Calculated band gap, interlayer binding energy and layer spacing, sheets that contain sulfur

I computed band gap, interlayer binding energy and layer spacing for 10 sheets that contain sulfur with PBE+D3(BJ), using VASP 6.6.1. The results are in the table.

```
crystal	form	band gap (eV)	binding energy of the two layers (J/m²)	layer spacing (Å)
Al2SeS	parallel, Se over Al	1.7	0.2722	8.02
SnS2	parallel, S over a deeper S	1.5	0.3060	5.82
GaInSeS	parallel, Se over Ga	1.1	0.2852	8.09
In2SeS	turned 180°, Se over a hollow	1.1	0.2925	8.14
MoSeS	parallel, Se over a hollow	0.9	0.5304	6.17
PtSeS	parallel, Se over S	0.9	0.2826	6.07
Sb2TeSeS	parallel, Te over Sb	0.3	0.3548	9.78
Ta2SiS2	parallel, S over Ta	0.0	0.5240	8.74
ScGaS3	parallel, S over a deeper S	0.0	0.3304	9.04
TaS2	parallel, S over a hollow	0.0	0.5209	5.98
```

Where the band gap is larger, the interlayer binding energy is mostly lower. One exception: MoSeS has a larger band gap than ScGaS3, 0.9 eV against 0.0 eV, but its interlayer binding energy is higher, 0.5304 J/m² against 0.3304 J/m².

SnS2 and PtSeS break the tendency too. SnS2 has the larger band gap (1.5 eV against 0.9 eV), yet its interlayer binding energy is higher (0.3060 J/m² against 0.2826 J/m²). The 6 crystals that contain selenium have a mean band gap of 1.0 eV. The others average 0.4 eV.